For each of the 7 crystals of two elements below, the mean nearest-neighbour distance and minimum direct gap were calculated with PBE+D4, using the unnamed plane-wave code.

```
crystal           mean nearest-neighbour distance (Å)  minimum direct gap (eV)
Na2S (P6_3/mmc)                                2.8290                    1.761
GaSe (P6_3mc)                                  2.4531                    0.823
SrCl2 (fluorite)                               3.0174                    5.507
Na2O (P6_3/mmc)                                2.4048                    1.621
SiO2 (P4_2/mnm)                                1.7684                    5.309
Na2Te (P6_3/mmc)                               3.1568                    1.020
Sb2Se3 (Pnma)                                  2.6872                    0.834
```

Na2Te has the largest mean nearest-neighbour distance in the table, at 3.1568 Å, while SiO2 has the smallest, at 1.7684 Å. The mean nearest-neighbour distance shows no obvious dependence on the minimum direct gap across the table.